Calculated density of states near the Fermi level and formation energy of crystals of space group P4/nmm

The density of states near the Fermi level and formation energy shown here for 8 crystals of space group P4/nmm come from PBEsol calculations run in VASP.

| crystal | DOS within 0.2 eV of the Fermi level (states/eV per atom) | formation energy (eV/atom) |
|---|---|---|
| LuS2 | 0.14 | -1.6837 |
| LuFePO | 0.41 | -2.1334 |
| LaFePO | 0.42 | -2.0490 |
| ZrPtSiP | 0.42 | -0.7783 |
| CaFeAsF | 0.49 | -1.8591 |
| TaAg | 0.82 | 0.2629 |
| ScHfSb | 0.84 | -0.7128 |
| LaTiGe | 1.26 | -0.6475 |

On the whole, a higher formation energy goes along with a higher density of states near the Fermi level in this table. Compare LuS2 with LaFePO. Although the formation energy of LuS2 is higher (-1.6837 eV/atom against -2.0490 eV/atom), its density of states near the Fermi level is lower, at 0.14 states/eV per atom against 0.42 states/eV per atom. LaTiGe comes out on top for density of states near the Fermi level with 1.26 states/eV per atom, while LuS2 sits at the bottom with 0.14 states/eV per atom.

Some of these crystals exist only on paper, and calculations of this kind can't say whether all of them can be made.